## Computed formation energy and band gap of crystals of space group R3m that contain tellurium

Below you will find formation energy and band gap of 18 crystals of space group R3m that contain tellurium. The numbers come from r2SCAN calculations run in GPAW 26.7.0. Mean atomic mass is listed for reference only. It comes from the formula, not from the calculations.

\begin{tabular}{lrrr}
\hline
crystal & formation energy (eV/atom) & band gap (eV) & mean atomic mass (u) \\
\hline
CdSiTeC & 0.5720 & 0.00 & 70 \\
BiSbTe3 & 0.0390 & 0.00 & 143 \\
Ag6SbPTe6 & -0.0454 & 0.57 & 112 \\
GeSnTeSe & -0.2127 & 0.53 & 99 \\
CdGeTeS & -0.2960 & 0.27 & 86 \\
HgPbTeS & -0.3370 & 0.00 & 142 \\
ZnInSbTe & -0.3710 & 0.63 & 107 \\
CdPbTe2 & -0.3936 & 1.17 & 144 \\
CdSnTeS & -0.4044 & 0.00 & 98 \\
CdHgTeS & -0.4376 & 0.00 & 118 \\
ZnInPTe & -0.4749 & 0.89 & 85 \\
ZnInAsTe & -0.4777 & 0.61 & 96 \\
ZnPbTeS & -0.4905 & 1.07 & 108 \\
CdPbTeS & -0.5312 & 0.50 & 120 \\
MgHgTeSe & -0.7613 & 0.74 & 108 \\
MgCdTe2 & -0.8102 & 1.84 & 98 \\
MgPbTeSe & -0.8582 & 0.84 & 110 \\
Ca2TeSe & -1.8030 & 3.06 & 72 \\
\hline
\end{tabular}

For ZnPbTeS 1.07 eV, CdPbTeS 0.50 eV, HgPbTeS 0.00 eV, with one element stepping down the periodic table, the band gap goes down at every step. In most cases a larger band gap goes along with a lower formation energy. The trend breaks for Ag6SbPTe6 and CdSnTeS. With 0.57 eV against 0.00 eV, the band gap of Ag6SbPTe6 is larger, while its formation energy of -0.0454 eV/atom is higher than the -0.4044 eV/atom of CdSnTeS. For band gap, the mean is 1.29 eV across the 4 crystals that contain selenium and 0.54 eV across the others.